### Calculated band gaps of crystals of space group R3m that contain nitrogen

Calculated values (WC, FLEUR) of the band gaps are tabulated for 10 crystals of space group R3m that contain nitrogen. Relaxation of the structures had been done with PBE in advance. Mean atomic masses are taken from the formulas, not from the calculations.

<table>
<tr><th>crystal</th><th>band gap (eV)</th><th>mean atomic mass (u)</th></tr>
<tr><td>ScBN2</td><td>2.47</td><td>20.9</td></tr>
<tr><td>InBN2</td><td>0.76</td><td>38.4</td></tr>
<tr><td>Y2Sc2GaN5</td><td>0.38</td><td>40.7</td></tr>
<tr><td>MgSnN2</td><td>0.00</td><td>42.8</td></tr>
<tr><td>SrCaNCl</td><td>2.08</td><td>44.3</td></tr>
<tr><td>Y2Sc2InN5</td><td>0.57</td><td>45.3</td></tr>
<tr><td>ZrHfTi2N4</td><td>0.00</td><td>52.7</td></tr>
<tr><td>HfTiCN</td><td>0.00</td><td>63.1</td></tr>
<tr><td>Hf2Ti2CN3</td><td>0.00</td><td>63.3</td></tr>
<tr><td>HfVCN</td><td>0.00</td><td>63.9</td></tr>
</table>

The 4 crystals that contain hafnium have a mean band gap of 0.00 eV, the others one of 1.04 eV. A tendency is seen for the band gap to be smaller in crystals whose mean atomic mass is higher. SrCaNCl and Y2Sc2GaN5 run against this. SrCaNCl has the higher mean atomic mass (44.3 u against 40.7 u), but its band gap, 2.08 eV, is larger than the 0.38 eV of Y2Sc2GaN5. It should be kept in mind that WC usually gives band gaps smaller than those measured. Calculations like these leave open whether all of the crystals can be made, and some of them exist only on paper.